### The distance to the site's neighbours and change in volume per atom of point defects in crystals that contain nitrogen from calculation

The table below collects the distance to the site's neighbours and change in volume per atom of 17 point defects in crystals that contain nitrogen, all of which were calculated at the LDA level with the unnamed code.

| crystal | crystal structure | defect | mean distance to neighbours (Å) | change in volume (%) |
|---|---|---|---|---|
| Al5GaAs3P2N | Cm | Sb-doped, cell of 36 atoms | 2.532 | 2.158 |
| TiMo3C2N2 | P-3m1 | 25% P | 2.417 | 4.489 |
| Hf4CN2 | I4/mmm | S-doped, cell of 35 atoms | 2.415 | 2.582 |
| Sc2InN3 | P-3m1 | Pb-doped, +3% biaxial strain in the (0001) plane, cell of 24 atoms | 2.400 | 1.567 |
| YIn3N4 | Pm-3m | O-doped, cell of 32 atoms | 2.390 | 0.926 |
| Hf3Ti3N4O6 | Amm2 | 16.7% Cl | 2.379 | 8.090 |
| Ga4PN3 | P-43m | S-doped, cell of 32 atoms | 2.342 | 3.611 |
| NbN | WC type | 5.56% Zn | 2.284 | -0.307 |
| WMoN2 | P3m1 | 25% O | 2.273 | 1.611 |
| ZrHf2Ti2N5 | R3m | Sn-doped, cell of 40 atoms | 2.251 | 0.826 |
| InN | wurtzite | Hg-doped, cell of 36 atoms | 2.242 | 0.475 |
| Zr2NbMoN4 | Pmm2 | Ta-doped, cell of 32 atoms | 2.207 | -0.023 |
| Hf3MoN4 | Pmn2_1 | 8.33% Nb | 2.204 | -0.614 |
| Ta2W2CN3 | Cmm2 | Nb-doped, cell of 32 atoms | 2.202 | 0.376 |
| Hf3TaNb2N6 | P3m1 | V-doped, cell of 48 atoms | 2.153 | -1.064 |
| AlGa2N3 | P3m1 | Ti-doped, cell of 48 atoms | 1.957 | 0.593 |
| H4NF | P6_3mc | 12.5% O | 1.537 | -0.659 |

Of the crystals in the table, Hf3Ti3N4O6 with 16.7% Cl has the largest change in volume per atom, at 8.090 %, while V-doped Hf3TaNb2N6 has the smallest, at -1.064 %. The data suggest that the change in volume per atom is generally larger in crystals whose distance to the site's neighbours is larger. A counterexample is provided by Sb-doped Al5GaAs3P2N, whose distance to the site's neighbours is larger than that of Hf3Ti3N4O6 with 16.7% Cl (2.532 Å against 2.379 Å) while its change in volume per atom is smaller (2.158 % against 8.090 %). A similar distance to the site's neighbours does not guarantee a similar change in volume per atom: S-doped Hf4CN2 and Hf3Ti3N4O6 with 16.7% Cl, with 2.415 Å and 2.379 Å, have changes in volume per atom of 2.582 % and 8.090 %.